## Calculated elastic constant C13 and effective hole mass for crystals of three elements

Below you'll find 18 crystals of three elements with their elastic constant C13 and effective hole mass. These are calculated values. The method was LDA, run in SIESTA 5.4.2. The mean atomic mass is simply taken from the composition.

| crystal | structure | mean atomic mass (u) | C13 (GPa) | hole mass (mₑ) |
|---|---|---|---|---|
| BaMg2Bi2 | P-3m1 | 120.78 | 24.47 | 0.126 |
| LiYTe2 | R-3m | 87.76 | 22.86 | 0.410 |
| Zn2TeSe | P3m1 | 84.33 | 34.65 | 0.205 |
| Ga3InSe4 | P3m1 | 79.98 | 18.09 | 0.119 |
| NaAlTe2 | I-42d | 76.29 | 22.77 | 0.430 |
| GePbC2 | P-6m2 | 75.96 | 15.27 | 0.790 |
| Al2TeSe | P-6m2 | 65.13 | 11.59 | 0.293 |
| Al2SbAs | R3m | 62.66 | 34.10 | 0.203 |
| GaInS2 | P6_3mc | 62.17 | 18.60 | 0.264 |
| MgZnSe2 | R3m | 61.91 | 44.60 | 0.318 |
| Zn6TeS5 | P31m | 56.68 | 47.86 | 0.396 |
| Ga2CS | P3m1 | 45.88 | 33.06 | 0.365 |
| Al2SeS | R3m | 41.25 | 12.85 | 0.446 |
| NaCuS | P4/nmm | 39.53 | 43.94 | 0.371 |
| AlGaS3 | R-3 | 38.58 | 59.73 | 0.593 |
| LiGaS2 | P3m1 | 35.20 | 26.35 | 0.820 |
| NaCaP | P-62m | 31.35 | 26.07 | 0.422 |
| NaLiCl2 | P4/mmm | 25.21 | 14.82 | 1.100 |

The elastic constant C13 ranges from 11.59 GPa for Al2TeSe to 59.73 GPa for AlGaS3. Sorting by elastic constant C13 doesn't bring the mean atomic mass into any clear order. Averaged over the 3 crystals that contain zinc, the elastic constant C13 is 42.37 GPa. For the rest it is 25.64 GPa.